The table below lists the change in volume per atom and distance to the site's neighbours of 13 point defects in crystals that contain aluminium, all calculated with PBE in Quantum ESPRESSO 7.5.

```
crystal	crystal structure	defect	change in volume (%)	mean distance to neighbours (Å)
Al5GaN6	P3m1	16.7% C	2.8	2.0131
AlInSbAs	Pmm2	25% Cd	2.2	2.7153
ScAl3N4	Pm-3m	6.25% O	0.3	2.1833
AlGa2N3	R3	8.33% S	6.8	2.3167
GaAlP2	R3m	25% Ge	0.9	2.4310
YSc3Al2N6	P3m1	5.56% C	0.7	2.2666
AlGa2In2P5	R3m	20% Si	0.8	2.5764
Al2PN	Cm	O-doped, −2.25% biaxial strain in the (10-10) plane, cell of 32 atoms	-1.6	2.0343
Ti4AlN3	P6_3/mmc	4.17% As	2.3	2.3179
AlInCu2O4	R-3m	Pb-doped, cell of 32 atoms	2.4	2.2780
AlF3	Cmcm	Sn-doped, cell of 24 atoms	6.2	2.1401
Al2O3	R-3c	Cl-doped, cell of 40 atoms	5.7	2.2515
Ti5Al2C3	R-3m	20% Nb	1.7	2.2476
```

Of the crystals listed, AlInSbAs with 25% Cd has the largest distance to the site's neighbours, 2.7153 Å, and Al5GaN6 with 16.7% C the smallest, 2.0131 Å. Knowing the change in volume per atom of a crystal in this table tells us little about its distance to the site's neighbours. The mean distance to the site's neighbours is 2.5232 Å for the 3 crystals that contain indium and 2.2202 Å for all other crystals in the table.